### Band gap, volume per atom, shear modulus and density for crystals that contain fluorine

This table holds calculated band gap, volume per atom, shear modulus and density for 6 crystals that contain fluorine. The calculations used WC as implemented in ABINIT 10.8.3.

\begin{tabular}{lrrrr}
\hline
crystal & band gap (eV) & volume per atom (Å³) & shear modulus (GPa) & density (g/cm³) \\
\hline
KMgF3 (cubic perovskite) & 7.1 & 12.8 & 46.0 & 3.13 \\
CsMgF3 (cubic perovskite) & 6.9 & 14.7 & 40.4 & 4.84 \\
MgAgF3 (cubic perovskite) & 1.9 & 12.0 & 39.8 & 5.22 \\
CaF2 (fluorite) & 7.4 & 13.2 & 42.2 & 3.26 \\
BaF2 (fluorite) & 6.9 & 19.4 & 26.1 & 4.99 \\
RbMgF3 (cubic perovskite) & 7.1 & 13.5 & 45.0 & 4.11 \\
\hline
\end{tabular}

Where the density is higher, the shear modulus is usually lower. MgAgF3 has a higher density than BaF2 (5.22 g/cm³ against 4.99 g/cm³). Its shear modulus is nevertheless higher: 39.8 GPa against 26.1 GPa. Range of the shear modulus: from 26.1 GPa for BaF2 to 46.0 GPa for KMgF3.